Calculated lattice parameter a, degree of spin polarisation near the Fermi level, maximum atomic spin moment and density of crystals of the Cu3Au type

Below are lattice parameter a, degree of spin polarisation near the Fermi level, maximum atomic spin moment and density for 8 crystals of the Cu3Au type. These are calculated values, obtained with AM05 in Quantum ESPRESSO.

\begin{tabular}{lrrrr}
\hline
crystal & a (Å) & degree of spin polarisation (\%) & max. spin moment of an atom (μB) & density (g/cm³) \\
\hline
MnNi3 & 3.49 & 18.8 & 2.9 & 9.030 \\
FeCo3 & 3.48 & 64.4 & 2.5 & 9.145 \\
FeNi3 & 3.48 & 57.4 & 2.8 & 9.163 \\
FePd3 & 3.83 & 48.4 & 3.3 & 11.101 \\
Ni3Pt & 3.59 & 56.5 & 0.6 & 13.353 \\
VPt3 & 3.86 & 74.1 & 1.3 & 18.378 \\
MnPt3 & 3.86 & 30.7 & 3.7 & 18.449 \\
FePt3 & 3.85 & 38.0 & 3.3 & 18.682 \\
\hline
\end{tabular}

Down the group, with only one element changed, the lattice parameter a rises steadily: FeNi3 3.48 Å, FePd3 3.83 Å, FePt3 3.85 Å. The lattice parameter a and the density tend to increase together in this table.

Compare MnNi3 with FeNi3. The lattice parameter a is 3.49 Å for MnNi3 and 3.48 Å for FeNi3. The density is 9.030 g/cm³ for MnNi3 and 9.163 g/cm³ for FeNi3, so MnNi3 has the lower density despite its larger lattice parameter a. Of the crystals listed, 3 contain nickel. Their mean lattice parameter a is 3.52 Å, against 3.78 Å for the others.